# Density of states near the Fermi level and distance to the site's neighbours computed for point defects in crystals that contain cobalt

Calculated quantities: density of states near the Fermi level and distance to the site's neighbours. Set: 8 point defects in crystals that contain cobalt. Method: HSEsol. Program: unnamed code.

| crystal | crystal structure | defect | DOS within 0.4 eV of the Fermi level (states/eV per atom) | mean distance to neighbours (Å) |
|---|---|---|---|---|
| CoPtO2 | R-3m | Li-doped, cell of 28 atoms | 0.2 | 1.9221 |
| CoSi2 | fluorite | Cr-doped, cell of 24 atoms | 0.2 | 2.4178 |
| FeCo2Si | Heusler | Cu-doped, cell of 32 atoms | 0.2 | 2.4286 |
| AlCo2Si2 | P-3m1 | Mn-doped, cell of 30 atoms | 0.3 | 2.4309 |
| Hf4Co7Ge6 | Im-3m | Ni-doped, cell of 34 atoms | 0.4 | 2.4775 |
| V3Co | Pm-3n | Pt-doped, cell of 32 atoms | 0.6 | 2.6091 |
| CoSn2 | I4/mcm | Fe-doped, cell of 24 atoms | 0.3 | 2.6660 |
| ScZr3Co8 | R3m | Lu-doped, cell of 48 atoms | 0.8 | 2.8518 |

Of all entries, Lu-doped ScZr3Co8 has the largest distance to the site's neighbours, 2.8518 Å, and Li-doped CoPtO2 the smallest, 1.9221 Å. Crystals with a larger distance to the site's neighbours mostly have a higher density of states near the Fermi level as well. Fe-doped CoSn2 and Ni-doped Hf4Co7Ge6 deviate from this tendency. Fe-doped CoSn2 has the larger distance to the site's neighbours of the two (2.6660 Å against 2.4775 Å), yet its density of states near the Fermi level is lower than that of Ni-doped Hf4Co7Ge6 (0.3 states/eV per atom against 0.4 states/eV per atom).